**Computed elastic constant C12, Young's modulus, transverse speed of sound and elastic constant C44 for crystals of space group R32**

The table below lists the elastic constant C12, Young's modulus, transverse speed of sound and elastic constant C44 of 18 crystals of space group R32, calculated with PET-OMat-S in UPET.

| crystal | C12 (GPa) | Young's modulus (GPa) | transverse speed of sound (km/s) | C44 (GPa) |
|---|---|---|---|---|
| TaW2N3 | 205 | 429 | 3.278 | 135 |
| W5Mo3 | 172 | 303 | 2.745 | 150 |
| AlMo2N3 | 194 | 295 | 3.869 | 113 |
| Cr3Mo3Ge2 | 170 | 275 | 3.432 | 111 |
| Cr3Ga2Mo3 | 149 | 256 | 3.341 | 106 |
| Al5Mo | 40 | 231 | 4.780 | 113 |
| Nb3W5 | 172 | 192 | 2.210 | 100 |
| VFeO3 | 154 | 180 | 3.737 | 69 |
| Ti3W5 | 166 | 176 | 2.190 | 74 |
| Ti3Al2W3 | 116 | 175 | 2.607 | 82 |
| Ti3Al2Mo3 | 106 | 163 | 3.115 | 74 |
| Ru5Mo3 | 223 | 147 | 2.167 | 92 |
| V3S2 | 96 | 131 | 3.122 | 66 |
| Ti3Ta3Al2 | 105 | 121 | 2.234 | 60 |
| Ni3SeS | 108 | 121 | 2.614 | 41 |
| Mn2FeTe3 | 24 | 59 | 1.882 | 31 |
| Au5Sb | 99 | 50 | 1.042 | 22 |
| GeO2 | 23 | 40 | 2.242 | 25 |

Values of the Young's modulus extend from 429 GPa in the case of TaW2N3 to 40 GPa in the case of GeO2. As a rule, though with some exceptions, the Young's modulus is higher for crystals whose elastic constant C44 is higher.

Compared with VFeO3, Ru5Mo3 has a higher elastic constant C44 (92 GPa versus 69 GPa) but a lower Young's modulus (147 GPa versus 180 GPa), contrary to the general pattern. For the 5 crystals that contain tungsten, the mean Young's modulus comes to 255 GPa, whereas the other crystals average 159 GPa.